The table below lists the volume per atom and effective electron mass of 12 crystals of space group F-43m, all calculated with r2SCAN in the unnamed code.

| crystal | volume per atom (Å³) | electron mass (mₑ) |
|---|---|---|
| TiSiO4 | 20.5 | 3.808 |
| CsInMoS4 | 54.7 | 0.975 |
| CaSO4 | 25.4 | 0.710 |
| ZrSiO4 | 23.3 | 0.665 |
| HfSiO4 | 23.0 | 0.646 |
| CsTlSnCl6 | 29.9 | 0.549 |
| TiAl2Ru | 14.3 | 0.438 |
| K2InBO4 | 15.9 | 0.413 |
| CaLaAgTeO6 | 14.0 | 0.404 |
| BaSrHfSnO6 | 14.0 | 0.365 |
| KNaTaAsO6 | 11.1 | 0.362 |
| BaLiBiTeO6 | 12.7 | 0.317 |

TiSiO4 has the largest effective electron mass in the table at 3.808 mₑ, while BaLiBiTeO6 has the smallest at 0.317 mₑ. As a rough rule in this table, the volume per atom is larger for crystals whose effective electron mass is larger, although not every pair follows it. The trend breaks for TiSiO4 relative to CsTlSnCl6, where a larger effective electron mass (3.808 mₑ rather than 0.549 mₑ) comes with a volume per atom that is smaller, namely 20.5 Å³ rather than 29.9 Å³. In the sequence TiSiO4 3.808 mₑ, ZrSiO4 0.665 mₑ, HfSiO4 0.646 mₑ, each step down the group gives a smaller value of the effective electron mass. Averaged over the 3 entries that contain silicon, the effective electron mass is 1.706 mₑ, while the remaining crystals average 0.504 mₑ.